# Defect formation energy and outward shift of the neighbours in point defects in crystals that contain cadmium

Calculations with MACE-MPA-0, performed in MACE, provide the defect formation energy and outward shift of the neighbours of 10 point defects in crystals that contain cadmium, which are shown in the table.

| crystal | crystal structure | defect | defect formation energy (eV) | mean outward shift of neighbours (Å) |
|---|---|---|---|---|
| CdSi2SnO6 | C2/c | Si-on-Cd antisite, cell of 40 atoms | 0.37 | 0.0 |
| Mg3Cd3Te2SeS3 | P31m | Te-on-S antisite, cell of 36 atoms | 0.51 | 0.2 |
| Cd4HgTe4Se | Imm2 | Cd vacancy (next to 1 Se and 3 Te), cell of 29 atoms | 1.51 | -0.2 |
| CdSn4Se5 | I4/m | Se vacancy (next to 1 Cd and 5 Sn), cell of 29 atoms | 1.56 | -0.3 |
| CdPb5TeS5 | Cm | Pb vacancy (site 5 of 5), cell of 23 atoms | 1.61 | 0.1 |
| Cd6TeSe5 | Cm | Cd vacancy (site 6 of 6), cell of 23 atoms | 2.13 | -0.2 |
| Cd4SeS3 | P3m1 | S vacancy (site 1 of 3), cell of 31 atoms | 2.58 | -0.2 |
| ZnCd3Se4 | P-43m | Se vacancy, cell of 31 atoms | 2.58 | -0.3 |
| ZrCd2O4 | spinel | O vacancy, cell of 27 atoms | 4.48 | -0.2 |
| Ga2CdO4 | spinel | Ga vacancy, cell of 27 atoms | 8.72 | 0.3 |

The defect formation energy does not follow the outward shift of the neighbours in any evident way here.

Defect energies here refer to neutral defects and to atoms exchanged with the pure elements.